### Data on crystals of three elements: bulk modulus, transverse speed of sound and density

Listed here are 6 crystals of three elements with their bulk modulus, transverse speed of sound and density, all calculated with PBE using VASP.

| crystal | structure | bulk modulus (GPa) | transverse speed of sound (km/s) | density (g/cm³) |
|---|---|---|---|---|
| AlNi3C | Pm-3m | 202.1 | 3.387 | 6.650 |
| TaFeSb | half-Heusler | 175.9 | 2.803 | 11.288 |
| GaBP2 | P-4m2 | 108.8 | 4.695 | 3.719 |
| NaNiO2 | C2/m | 108.5 | 3.687 | 4.606 |
| Lu2HgS4 | spinel | 63.9 | 1.901 | 6.511 |
| Sc2PCl3 | P4/mmm | 61.2 | 3.602 | 2.741 |

On the whole, a higher bulk modulus goes with a higher density. Compare GaBP2 with Lu2HgS4: the bulk modulus is 108.8 GPa for GaBP2 and 63.9 GPa for Lu2HgS4, so higher for GaBP2, whereas the density of GaBP2, 3.719 g/cm³, is lower than that of Lu2HgS4, 6.511 g/cm³. Of the crystals listed, TaFeSb has the highest density (11.288 g/cm³) and Sc2PCl3 the lowest density (2.741 g/cm³).